For 12 sheets that contain oxygen, the layer spacing, ionisation energy and mean nearest-neighbour distance were calculated with PBE+D3(BJ), using VASP. The results are given in the following table.

```
crystal       form  layer spacing (Å)  ionisation energy (eV)  mean nearest-neighbour distance (Å)
Li4I2O    3 layers              7.537                     6.0                                2.188
ZrMo2O8   3 layers              5.954                     8.8                                1.791
Ti2CO2    3 layers              5.930                     6.7                                1.879
AgSO3F    2 layers              5.707                     6.8                                1.614
WO2       4 layers              5.040                     6.1                                2.052
MnC2O6    2 layers              4.897                     8.4                                1.360
HfO2      2 layers              4.706                     7.9                                2.100
SnO2      3 layers              4.613                     8.2                                2.118
V2WMoO10  2 layers              4.494                     5.9                                1.731
PtO2      5 layers              4.258                     6.9                                2.045
Hg6Si2O7  2 layers              3.709                     5.8                                1.842
LiIO4     5 layers              3.050                     8.6                                1.840
```

The ionisation energy ranges from 5.8 eV for Hg6Si2O7 to 8.8 eV for ZrMo2O8. The ionisation energy does not follow the mean nearest-neighbour distance in any evident way here. Although Hg6Si2O7 and LiIO4 are close in mean nearest-neighbour distance, at 1.842 Å and 1.840 Å, their ionisation energy is 5.8 eV and 8.6 eV respectively.